Crystals of space group C2/m: mean nearest-neighbour distance and density

For this exercise I calculated the mean nearest-neighbour distance and density of 17 crystals of space group C2/m with LDA, running CP2K, and collected the results in the table below. The mean atomic mass column is taken from the formula, not from the calculations.

```
crystal       mean atomic mass (u)  mean nearest-neighbour distance (Å)  density (g/cm³)
BiAsTe3                        133                                 2.91              7.2
Sb4Te3Se3                      111                                 2.87              6.3
Ge4Te3Se                        94                                 2.86              6.4
Mg3Te2Se                        68                                 2.84              4.7
AsPTe3                          98                                 2.78              6.2
CdSn2PbS4                       86                                 2.76              6.3
Sn2TeSe3                       100                                 2.74              6.3
Ti2SiGe                         49                                 2.57              5.6
Ni3Sn4                          93                                 2.54              9.1
MgVS2                           35                                 2.47              3.7
Ni2Cu3                          62                                 2.45              9.6
Si3Sn2                          64                                 2.42              4.4
Mg2Zn2SiGeS8                    38                                 2.34              3.4
Sc4AlN5                         28                                 2.15              4.4
YAlN2                           36                                 2.14              5.3
MgZnO2                          30                                 2.10              5.4
Si3C                            24                                 1.93              2.8
```

Of all entries, BiAsTe3 has the largest mean nearest-neighbour distance, at 2.91 Å, and Si3C the smallest, at 1.93 Å. Crystals with a higher mean atomic mass mostly have a larger mean nearest-neighbour distance as well. There are exceptions, such as Sn2TeSe3 and Mg3Te2Se: Sn2TeSe3 has the higher mean atomic mass (100 u against 68 u), yet its mean nearest-neighbour distance is smaller (2.74 Å against 2.84 Å). The same happens with Si3Sn2 and Ti2SiGe. Although the mean atomic mass of Si3Sn2 is higher than that of Ti2SiGe (64 u and 49 u), the mean nearest-neighbour distance of Si3Sn2 is smaller: 2.42 Å compared with 2.57 Å.